Here we have calculated the maximum zone-centre phonon frequency without LO shift, volume per atom and minimum optical phonon frequency for 10 crystals of space group P4/mmm, using PET-OMat-S as the method and UPET 0.3.1 as the program, and collected the results in a table. One column needs no calculation at all: the mean atomic mass comes straight from the formula of each crystal.

```
crystal,"max. phonon at Γ, no LO shift (cm⁻¹)",volume per atom (Å³),min. optical phonon at Γ (cm⁻¹),mean atomic mass (u)
CaCdSn2,185.95,26.30,47.67,97.5
TaNb3,206.96,18.28,89.80,114.9
NiPd,238.52,13.17,180.64,82.6
NbCo6W,251.50,11.84,135.36,78.8
Al6CoNi4Pt,364.13,12.40,56.11,54.2
TaNbP8,414.90,17.01,87.97,52.2
ScVSn2O6,721.41,12.77,-400.77,42.9
La2ScInO6,728.13,14.04,-169.66,53.4
La2AlBO6,729.70,10.34,-739.16,41.2
LiGe2BiO6,808.67,10.91,-201.78,45.7
```

If we sort the table by maximum zone-centre phonon frequency without LO shift, LiGe2BiO6 comes out on top with 808.67 cm⁻¹, and CaCdSn2 sits at the bottom with 185.95 cm⁻¹. There is a clear inverse trend between the maximum zone-centre phonon frequency without LO shift and the mean atomic mass. On the whole, the crystals with a higher maximum zone-centre phonon frequency without LO shift show a lower mean atomic mass. Not every pair follows the trend, however. TaNb3 has a higher maximum zone-centre phonon frequency without LO shift than CaCdSn2, with 206.96 cm⁻¹ compared with 185.95 cm⁻¹, but its mean atomic mass of 114.9 u is higher than the 97.5 u of CaCdSn2. If we separate the crystals that contain oxygen from the others, we find a mean maximum zone-centre phonon frequency without LO shift of 746.98 cm⁻¹ for these 4 and 276.99 cm⁻¹ for the remaining ones.

In this table a negative phonon frequency should be read as an imaginary one. When a structure has an imaginary frequency, it is not stable in this form.